Crystals of space group Amm2 and their mean nearest-neighbour distance and longitudinal speed of sound

For 16 crystals of space group Amm2, we calculated the mean nearest-neighbour distance and longitudinal speed of sound with rigid-ion Morse, running LAMMPS. Here is what came out. The mean atomic mass in the table follows from the formula alone, so no calculation was needed for it.

<table>
<tr><th>crystal</th><th>mean atomic mass (u)</th><th>mean nearest-neighbour distance (Å)</th><th>longitudinal speed of sound (km/s)</th></tr>
<tr><td>ZnSiO3</td><td>28.3</td><td>1.68</td><td>7.15</td></tr>
<tr><td>Li8SiGeO8</td><td>15.8</td><td>1.81</td><td>7.89</td></tr>
<tr><td>MgZnGe4O10</td><td>33.8</td><td>1.82</td><td>7.62</td></tr>
<tr><td>ZrTiAl4O10</td><td>25.4</td><td>1.83</td><td>8.83</td></tr>
<tr><td>BaSiO3</td><td>42.7</td><td>1.85</td><td>5.46</td></tr>
<tr><td>MgTiGeO5</td><td>28.1</td><td>1.86</td><td>8.18</td></tr>
<tr><td>Li8TiGeO8</td><td>16.9</td><td>1.86</td><td>7.57</td></tr>
<tr><td>MgGeSnO5</td><td>37.0</td><td>1.91</td><td>7.26</td></tr>
<tr><td>MgZnSn4O10</td><td>45.3</td><td>1.99</td><td>6.45</td></tr>
<tr><td>CaZn3O4</td><td>37.5</td><td>2.00</td><td>5.40</td></tr>
<tr><td>BaSrZn2O4</td><td>52.5</td><td>2.14</td><td>4.91</td></tr>
<tr><td>BaCaSn2O6</td><td>51.1</td><td>2.17</td><td>6.38</td></tr>
<tr><td>BaCaZr2O6</td><td>45.6</td><td>2.20</td><td>7.20</td></tr>
<tr><td>Sr2ZrSnO6</td><td>48.1</td><td>2.21</td><td>7.22</td></tr>
<tr><td>Ba3SrSn2O8</td><td>61.8</td><td>2.22</td><td>5.13</td></tr>
<tr><td>Ba3SrZr2O8</td><td>57.9</td><td>2.25</td><td>5.69</td></tr>
</table>

ZrTiAl4O10 comes out on top for longitudinal speed of sound with 8.83 km/s, while BaSrZn2O4 sits at the bottom with 4.91 km/s. On the whole, the longitudinal speed of sound goes down as the mean atomic mass goes up, although some crystals may not fit the trend. Compare Sr2ZrSnO6 with CaZn3O4. The mean atomic mass is higher for Sr2ZrSnO6 (48.1 u against 37.5 u), but the longitudinal speed of sound of Sr2ZrSnO6 is higher (7.22 km/s against 5.40 km/s). Compare MgGeSnO5 and CaZn3O4. Their mean atomic mass values, 37.0 u and 37.5 u, are nearly equal, whereas their longitudinal speed of sound values, 7.26 km/s and 5.40 km/s, are clearly apart.

Calculations of this kind don't show whether all of these crystals can be made, and some of them exist only on paper.